This table holds calculated values of the Drude plasma energy and product of resistivity and mean free path for 7 crystals of two elements. The calculations were done in FLEUR MaX-R8.1 at the PW91 level. All structures had first been relaxed with PBEsol, and the calculations were then done on those structures. The mean atomic mass is not a calculated result. It follows directly from the chemical formula.

| crystal | structure | mean atomic mass (u) | Drude plasma energy (eV) | resistivity × mean free path (×10⁻¹⁶ Ω m²) |
|---|---|---|---|---|
| VH2 | fluorite | 17.65 | 5.139 | 7.0 |
| AlIr | CsCl type | 109.60 | 4.420 | 22.9 |
| LuH2 | fluorite | 59.00 | 5.122 | 13.7 |
| FeAg | P4/mmm | 81.86 | 6.723 | 7.6 |
| NiRu | P4/mmm | 79.88 | 7.556 | 4.4 |
| AlCu | P4/mmm | 45.26 | 8.107 | 8.1 |
| TaV | CsCl type | 115.95 | 8.396 | 3.8 |

There is a general tendency for the product of resistivity and mean free path to be smaller in crystals whose Drude plasma energy is higher. Not every pair follows this. Although AlCu has a higher Drude plasma energy than VH2 (8.107 eV against 5.139 eV), its product of resistivity and mean free path is larger (8.1 ×10⁻¹⁶ Ω m² against 7.0 ×10⁻¹⁶ Ω m²). For the Drude plasma energy, the two extremes are TaV, at 8.396 eV, and AlIr, at 4.420 eV.